## Crystals that contain sulfur: effective hole mass and band gap

We calculate the effective hole mass and band gap of 10 crystals that contain sulfur. We use LDA and run the calculations in Quantum ESPRESSO 7.5. The table below shows the results. r2SCAN+D3(BJ) provides the relaxed structures. The calculations here start from them. We list the mean atomic mass for comparison. It comes from the formula, not from the calculations.

```
crystal          hole mass (mₑ)  mean atomic mass (u)  band gap (eV)
In2SeS (Cm)               0.324                 85.17          0.991
Zr2Se3S (Cm)              0.338                 75.24          0.336
Al2SeS (Cm)               0.479                 41.25          1.319
MoS2 (P6_3/mmc)           0.741                 53.36          0.807
Ag2C2SN2O (Pm)            0.799                 39.48          1.845
SiS2 (P4_2/nmc)           0.892                 30.74          1.387
SiGeS4 (I4_1/a)           0.916                 38.16          0.892
GeS2 (P4_2/nmc)           0.972                 45.58          0.927
WMoTeSe2S (Pm)            1.035                 99.57          0.677
WMoTe2S2 (Cm)             1.358                 99.85          0.810
```

At the top of the effective hole mass scale stands WMoTe2S2, with 1.358 mₑ. At the bottom stands In2SeS, with 0.324 mₑ. We find no clear link between the effective hole mass and the band gap in these crystals. The 4 crystals that contain selenium have a mean effective hole mass of 0.544 mₑ. The others have a mean of 0.946 mₑ.